The densities of states near the Fermi level of 12 crystals of the NiAs type are tabulated below. I obtained them from calculations with revPBE, carried out in FLEUR MaX-R8.1. I did not relax the structures in this step. They had been relaxed with PBE beforehand. I derived the mean atomic mass from each formula. It is not an output of the calculations.

| crystal | DOS within 0.2 eV of the Fermi level (states/eV per atom) | mean atomic mass (u) |
|---|---|---|
| MnSb | 0.940 | 88 |
| LiAg | 0.316 | 57 |
| SiC | 0.116 | 20 |
| GeSn | 0.518 | 96 |
| TaAs | 0.322 | 128 |
| TaC | 0.416 | 96 |
| ZrN | 0.275 | 53 |
| TaN | 0.259 | 97 |
| InP | 0.364 | 73 |
| TaP | 0.360 | 106 |
| SiGe | 0.370 | 50 |
| CaSi | 0.355 | 34 |

Of all entries, MnSb shows the highest density of states near the Fermi level (0.940 states/eV per atom), while SiC shows the lowest density of states near the Fermi level (0.116 states/eV per atom). Within this table, the density of states near the Fermi level does not follow the mean atomic mass in either direction. Going down the group in TaN 0.259 states/eV per atom, TaP 0.360 states/eV per atom, TaAs 0.322 states/eV per atom, the density of states near the Fermi level shows no steady trend.